**Reading a table of crystals that contain indium: band gap, effective electron mass and density**

Here 11 crystals that contain indium are set out with their band gap, effective electron mass and density. None of these figures is measured: each was computed with PBE in VASP.

| crystal | structure | band gap (eV) | electron mass (mₑ) | density (g/cm³) |
|---|---|---|---|---|
| Sc3InO6 | R3 | 3.82 | 0.59 | 4.670 |
| LuInO3 | R32 | 2.23 | 0.27 | 8.169 |
| TaInO4 | Cmc2_1 | 2.12 | 0.49 | 7.404 |
| In2AsO5 | P-1 | 1.57 | 0.54 | 5.711 |
| CsTi2InO6 | P4/mmm | 1.05 | 0.33 | 5.819 |
| Sc2GaInS6 | R3 | 0.93 | 0.55 | 3.669 |
| YSc2InN4 | P2/m | 0.81 | 0.29 | 5.704 |
| CuInS2 | P6_3/mmc | 0.79 | 0.20 | 4.269 |
| YSc2InN4 | Cmmm | 0.78 | 0.30 | 5.688 |
| ZnIn4HgO8 | F-43m | 0.52 | 0.11 | 7.171 |
| Sc2GaInS6 | P-3m1 | 0.40 | 0.13 | 3.389 |

Of all the crystals listed, Sc3InO6 has the largest effective electron mass (0.59 mₑ) and ZnIn4HgO8 the smallest (0.11 mₑ). The effective electron mass and the band gap broadly rise together: the crystals with a larger effective electron mass are, for the most part, those with a larger band gap. This does not hold for every pair. Although the effective electron mass of Sc2GaInS6 (R3) (0.55 mₑ) is larger than that of LuInO3 (0.27 mₑ), the band gap of Sc2GaInS6 (R3) is smaller: 0.93 eV against 2.23 eV.